Results for films that contain lithium: electron affinity, minimum direct gap and ionisation energy

Listed below are 17 films that contain lithium together with their electron affinity, minimum direct gap and ionisation energy, as calculated with PBEsol using Quantum ESPRESSO 7.5.

```
crystal           crystal structure                     film  electron affinity (eV)  minimum direct gap (eV)  ionisation energy (eV)
Li2CO3(001)                    C2/c                    8.4 Å                   1.015                      5.2                    6.08
LiF(110)                  rock salt                    9.9 Å                   1.018                      6.2                    7.19
NaLiCl2(110)                      –   7 Å, Na at the surface                   1.451                      4.6                    6.01
Li2CN2(100)                  I4/mmm                    5.5 Å                   1.458                      3.5                    4.89
Li2O(311)              antifluorite                   18.0 Å                   1.482                      3.0                    4.24
Li4NCl(11-20)                  R-3m                    3.6 Å                   1.902                      0.9                    2.79
CaLiAlF6(11-20)                P312                    7.5 Å                   2.205                      6.3                    8.50
Li2GeO3(110)                 Cmc2_1                    9.5 Å                   2.494                      3.5                    6.01
Na2LiH3S3(100)                    –  11 Å, Li at the surface                   2.700                      3.0                    5.72
LiAlO2(11-20)                  R-3m                    4.2 Å                   2.741                      2.5                    5.26
Li2TiO3(010)                   Immm                    7.9 Å                   2.904                      3.2                    6.06
Li2AlGaO4(010)                 C2/m                    4.3 Å                   3.321                      2.0                    5.37
LiGaO2(11-20)                  R-3m                    8.7 Å                   3.349                      2.7                    5.99
Li2In2S3O(11-20)                  –    8 Å, O at the surface                   3.408                      2.4                    5.81
LiC(010)                       Immm                   12.0 Å                   3.619                      2.7                    6.22
LiZnPS4(100)                    I-4                   14.3 Å                   3.752                      2.7                    6.26
Li2NbSbO6(010)                 Amm2                   10.0 Å                   6.191                      1.4                    7.56
```

Of all entries, CaLiAlF6(11-20) shows the largest minimum direct gap and Li4NCl(11-20) the smallest, with values of 6.3 eV and 0.9 eV. In general, a larger minimum direct gap goes with a smaller electron affinity, although the trend is not strict. LiGaO2(11-20) and Li4NCl(11-20) run against this tendency. LiGaO2(11-20) has the larger minimum direct gap of the two (2.7 eV and 0.9 eV), while its electron affinity is larger (3.349 eV and 1.902 eV). A further exception is LiZnPS4(100) against Li2AlGaO4(010): its minimum direct gap is larger (2.7 eV against 2.0 eV), yet its electron affinity is larger (3.752 eV against 3.321 eV).